I ran revPBE calculations in GPAW for 11 crystals of three elements, and the table below gives the band gap, volume per atom and density that came out of them. The column with the mean atomic mass needs no calculation, as it is fixed by the formula. The band gaps from revPBE tend to be smaller than measured band gaps.

\begin{tabular}{lrrrrr}
\hline
crystal & structure & band gap (eV) & volume per atom (Å³) & mean atomic mass (u) & density (g/cm³) \\
\hline
GaAl3N4 & Pm & 3.211 & 11.218 & 26 & 3.825 \\
GeSnO4 & Cmmm & 0.596 & 11.285 & 43 & 6.262 \\
BPO4 & I-4 & 7.232 & 11.346 & 18 & 2.580 \\
HfSnO4 & P-4m2 & 1.759 & 11.878 & 60 & 8.416 \\
ScGaN2 & P-4m2 & 1.785 & 13.618 & 36 & 4.350 \\
GaIn3N4 & Pm & 0.000 & 15.206 & 59 & 6.418 \\
Si4Ge3C & P-43m & 0.000 & 18.870 & 43 & 3.765 \\
Al3GaP4 & P-43m & 1.713 & 21.344 & 34 & 2.670 \\
Sc2PCl3 & P4/mmm & 0.000 & 23.496 & 38 & 2.677 \\
FeAuSe2 & R3m & 0.000 & 24.992 & 103 & 6.823 \\
AlInBi2 & P-4m2 & 0.000 & 37.270 & 140 & 6.235 \\
\hline
\end{tabular}

The volume per atom ranges from 11.218 Å³ for GaAl3N4 up to 37.270 Å³ for AlInBi2. The band gap tends to move opposite to the volume per atom, in the sense that crystals whose volume per atom is larger mostly have a smaller band gap. ScGaN2 and GeSnO4 go against the trend. With a volume per atom of 13.618 Å³, ScGaN2 lies above GeSnO4 at 11.285 Å³, while its band gap is larger, at 1.785 eV against 0.596 eV. Averaged over the 3 crystals that contain oxygen, the volume per atom is 11.503 Å³, compared with 20.752 Å³ for the rest. Although the volume per atom of GeSnO4 (11.285 Å³) is close to that of BPO4 (11.346 Å³), the two crystals are quite far apart in band gap, with 0.596 eV against 7.232 eV.